**Densities of states near the Fermi level across crystals that contain nickel**

The table lists densities of states near the Fermi level for 16 crystals that contain nickel, calculated at the PBE level with FLEUR. Before these calculations, each structure was relaxed with PBEsol. The mean atomic mass is not a calculated result but follows from the formula.

| crystal | structure | mean atomic mass (u) | DOS within 0.2 eV of the Fermi level (states/eV per atom) |
|---|---|---|---|
| Mg2Ni3N | R-3m | 39.78 | 0.490 |
| Al2CoNi | P4/mmm | 42.90 | 0.584 |
| CoNiRuSi6 | P3m1 | 43.02 | 0.352 |
| Al4Ni3Cu | R-3m | 43.44 | 0.339 |
| ZnNi3C | Pm-3m | 50.69 | 0.818 |
| Al2Ni3Cu3 | P-4m2 | 52.59 | 0.332 |
| Fe3Ni | Fm-3m | 56.56 | 1.163 |
| Fe2Co3Ni3 | P-4m2 | 58.07 | 0.735 |
| Ni3Se2 | R32 | 66.80 | 0.410 |
| TaNi2PtSi4 | Pm | 75.72 | 0.297 |
| La2AlGa3Ni2 | Amm2 | 78.92 | 0.689 |
| NiPdGe | P4/nmm | 79.25 | 0.164 |
| InNi | P6/mmm | 86.76 | 0.476 |
| NiI | rock salt | 92.80 | 0.723 |
| ZnNiCuAu | F-43m | 96.15 | 0.443 |
| NiSb2 | Pnnm | 100.74 | 0.411 |

Among these crystals, Fe3Ni shows the highest density of states near the Fermi level and NiPdGe the lowest, with 1.163 states/eV per atom and 0.164 states/eV per atom. Across the table, the density of states near the Fermi level gives little indication of the mean atomic mass.